### Table of density of states near the Fermi level and Fermi velocity for crystals of two elements

Density of states near the Fermi level and Fermi velocity, calculated with v2-sregTM in VASP, for 12 crystals of two elements. Values are below. Structures were relaxed beforehand with a different method, r2SCAN.

```
crystal     structure  DOS within 0.2 eV of the Fermi level (states/eV per atom)  mean Fermi velocity (×10⁵ m/s)
TiAl           P4/mmm                                                       0.87                           3.779
Nb3Pd            Cmmm                                                       0.85                           4.539
CoN       zinc blende                                                       0.75                           4.809
Nb3Au            Cmmm                                                       0.73                           4.444
AlPt3      Cu3Au type                                                       0.68                           3.822
YTe         rock salt                                                       0.59                           7.729
InAs        rock salt                                                       0.57                           7.666
YSe         rock salt                                                       0.51                           8.305
In2Ir    antifluorite                                                       0.50                           8.244
PdTe        NiAs type                                                       0.49                           5.726
MoP           WC type                                                       0.40                           6.046
Ga2Cu          P4/mmm                                                       0.25                          11.239
```

Largest value of Fermi velocity is for Ga2Cu (11.239 ×10⁵ m/s). Smallest is for TiAl (3.779 ×10⁵ m/s). Crystals with a higher Fermi velocity mostly have a lower density of states near the Fermi level. Not without exceptions. Compare YTe and PdTe. YTe has the higher Fermi velocity, 7.729 ×10⁵ m/s against 5.726 ×10⁵ m/s. But its density of states near the Fermi level is higher, 0.59 states/eV per atom against 0.49 states/eV per atom.